### Young's modulus and bulk modulus in a set of crystals of four elements

This table gathers calculated Young's modulus and bulk modulus for 8 crystals of four elements. The calculations were done in MACE with MACE-MPA-0.

\begin{tabular}{lrrr}
\hline
crystal & structure & Young's modulus (GPa) & bulk modulus (GPa) \\
\hline
HfTi2N2O & I4mm & 266 & 252 \\
Al2Ga3InP6 & C2 & 106 & 83 \\
VCoRuSi6 & I4mm & 167 & 149 \\
Fe3Ni5Pt3Ir & Pmmm & 250 & 221 \\
Cd6TeSe4S & P3m1 & 36 & 39 \\
KLaHf2O6 & P4/mmm & 229 & 172 \\
GdV2BiO8 & I-4m2 & 95 & 109 \\
SrCaAu4O8 & I-4 & 103 & 88 \\
\hline
\end{tabular}

The Young's modulus and the bulk modulus mostly rise together here. Not every pair fits. Al2Ga3InP6 has a Young's modulus of 106 GPa and GdV2BiO8 one of 95 GPa, so the Young's modulus of Al2Ga3InP6 is higher, but the bulk modulus of Al2Ga3InP6 is lower: 83 GPa, compared with 109 GPa for GdV2BiO8. The bulk modulus spans from 39 GPa for Cd6TeSe4S to 252 GPa for HfTi2N2O.

Not every crystal in this set is necessarily one that can be made. Calculations like these do not settle that question, and some of the entries exist only on paper.